### Table: ionisation energy and minimum direct gap of films with (100) faces

Here are ionisation energy and minimum direct gap for 9 films with (100) faces. None of these are measured. They were calculated with PBE+D3(BJ) in SIESTA. The atomic positions and cells were first relaxed with PBEsol.

| crystal | crystal structure | film | ionisation energy (eV) | minimum direct gap (eV) |
|---|---|---|---|---|
| Cs3I2Br(100) | Cmmm | 6.3 Å | 4.6 | 3.888 |
| BaLa2Cl8(100) | C2/m | 8.4 Å | 7.2 | 3.981 |
| MgCd4Se5(100) | I-4m2 | 8.6 Å | 5.7 | 1.795 |
| AlGa2As3(100) | Imm2 | 8.1 Å | 5.0 | 1.325 |
| GeO2(100) | rutile | 11.1 Å | 8.2 | 1.923 |
| MgZn3S4(100) | Pmn2_1 | 7.7 Å | 6.1 | 3.239 |
| Sr2Li2TeC(100) | Pmn2_1 | 8.2 Å | 1.6 | 0.458 |
| AlIn2Sb3(100) | I-4m2 | 9.1 Å | 4.5 | 0.919 |
| Al2GaAs3(100) | I-4m2 | 8.0 Å | 5.1 | 1.681 |

BaLa2Cl8(100) has the largest minimum direct gap, at 3.981 eV. Sr2Li2TeC(100) has the smallest, at 0.458 eV. Crystals with a higher ionisation energy mostly have a larger minimum direct gap as well. MgCd4Se5(100) and Cs3I2Br(100) are one exception. The ionisation energy of MgCd4Se5(100) is higher (5.7 eV against 4.6 eV). But its minimum direct gap is smaller (1.795 eV against 3.888 eV).